This table holds calculated density, lattice parameter c and volume per atom for 8 crystals of space group I4/mcm. I ran the calculations in VASP at the optB86b-vdW level. I did not calculate the mean atomic mass. It follows directly from the formula of each crystal.

| crystal | density (g/cm³) | c (Å) | mean atomic mass (u) | volume per atom (Å³) |
|---|---|---|---|---|
| GaHgTe2 | 7.8 | 6.8551 | 131.38 | 28.1 |
| TlS | 7.6 | 6.8923 | 118.22 | 26.0 |
| InS | 4.9 | 6.6242 | 73.44 | 24.9 |
| PdPb2 | 12.3 | 5.8472 | 173.61 | 23.5 |
| CuSn2 | 7.9 | 5.5815 | 100.32 | 21.0 |
| Al2Pt | 8.5 | 5.3079 | 83.01 | 16.3 |
| Al2Cu | 4.4 | 4.8653 | 39.17 | 14.7 |
| Mn2P | 7.3 | 4.8453 | 46.95 | 10.7 |

Where the density is higher, the mean atomic mass tends to be higher too. I note Al2Pt and GaHgTe2 as one departure from the rule. The density of Al2Pt (8.5 g/cm³) is higher than that of GaHgTe2 (7.8 g/cm³), and still its mean atomic mass, 83.01 u, is lower than 131.38 u. Although the atoms of GaHgTe2 are heavier than those of Al2Pt, GaHgTe2 has the lower density, because its volume per atom is 28.1 Å³ compared with 16.3 Å³. The density ranges from 4.4 g/cm³ for Al2Cu to 12.3 g/cm³ for PdPb2.